Calculated change in volume per atom, substitution energy and density of states near the Fermi level of point defects in crystals that contain hafnium

This table shows the change in volume per atom, substitution energy and density of states near the Fermi level of 7 point defects in crystals that contain hafnium. None of the values is measured: all were calculated in Quantum ESPRESSO with PBEsol.

\begin{tabular}{lrrrrr}
\hline
crystal & crystal structure & defect & change in volume (\%) & substitution energy (eV) & DOS within 0.4 eV of the Fermi level (states/eV per atom) \\
\hline
Hf2Mo2CN & Cmmm & P-doped, cell of 24 atoms & 4.356 & 3.2 & 0.623 \\
HfMoC & P31m & N-doped, cell of 27 atoms & -0.423 & -1.6 & 0.488 \\
Hf2S & P6\_3/mmc & Te-doped, cell of 24 atoms & 2.729 & 2.8 & 0.469 \\
HfNbN2 & P-6m2 & O-doped, cell of 36 atoms & 0.161 & -1.0 & 0.342 \\
Zr5HfN6 & Pmmm & O-doped, cell of 24 atoms & 0.078 & -1.4 & 0.321 \\
Zr5HfCN5 & P3m1 & S-doped, cell of 36 atoms & 2.548 & 2.1 & 0.301 \\
Hf2CO & R-3m & Ta-doped, cell of 28 atoms & -0.608 & 1.4 & 0.282 \\
\hline
\end{tabular}

Among the crystals in the table, P-doped Hf2Mo2CN has the largest change in volume per atom (4.356 %), and Ta-doped Hf2CO has the smallest change in volume per atom (-0.608 %). Crystals with a larger change in volume per atom tend to have a higher substitution energy as well. We should not read too much into this tendency. For O-doped Zr5HfN6 the change in volume per atom is 0.078 % and for Ta-doped Hf2CO it is -0.608 %, so O-doped Zr5HfN6 has the larger change in volume per atom. Its substitution energy, however, is lower, at -1.4 eV against 1.4 eV.

The defects are neutral, and their energies refer to atoms exchanged with the pure elements.